**Comparison of density, band gap, Debye temperature and elastic constant C44 across crystals that contain sulfur**

This table collects the density, band gap, Debye temperature and elastic constant C44 of 12 crystals that contain sulfur. The values come from LDA calculations carried out in SIESTA 5.4.2.

| crystal | density (g/cm³) | band gap (eV) | elastic Debye temperature (K) | C44 (GPa) |
|---|---|---|---|---|
| Hg3SeS2 (P3m1) | 7.942 | 0.0 | 133.48 | 9 |
| Hg2TeS (P3m1) | 8.030 | 0.0 | 127.01 | 10 |
| CdHgSeS (P3m1) | 6.729 | 0.0 | 149.46 | 10 |
| Cd3TeS2 (P3m1) | 5.552 | 0.0 | 183.84 | 12 |
| MgHgS2 (R3m) | 5.102 | 0.8 | 201.40 | 13 |
| Zn5Hg2TeS6 (R3m) | 5.717 | 0.0 | 234.00 | 19 |
| SnS (rock salt) | 5.354 | 0.0 | 303.17 | 21 |
| AlCd2AgS4 (I-42m) | 4.574 | 1.5 | 244.32 | 27 |
| Ga2TeS (R-3m) | 5.973 | 0.0 | 247.26 | 27 |
| BaNa2S2 (P-3m1) | 3.210 | 3.0 | 303.30 | 27 |
| GeS (rock salt) | 4.566 | 0.0 | 435.84 | 37 |
| NbS (NiAs type) | 6.928 | 0.0 | 543.54 | 197 |

The elastic constant C44 and the Debye temperature broadly increase together across the table. The trend does not hold for AlCd2AgS4 against SnS. Although AlCd2AgS4 has a higher elastic constant C44, 27 GPa compared with 21 GPa, its Debye temperature of 244.32 K is lower than the 303.17 K of SnS.

Band gaps calculated with LDA are usually smaller than measured ones.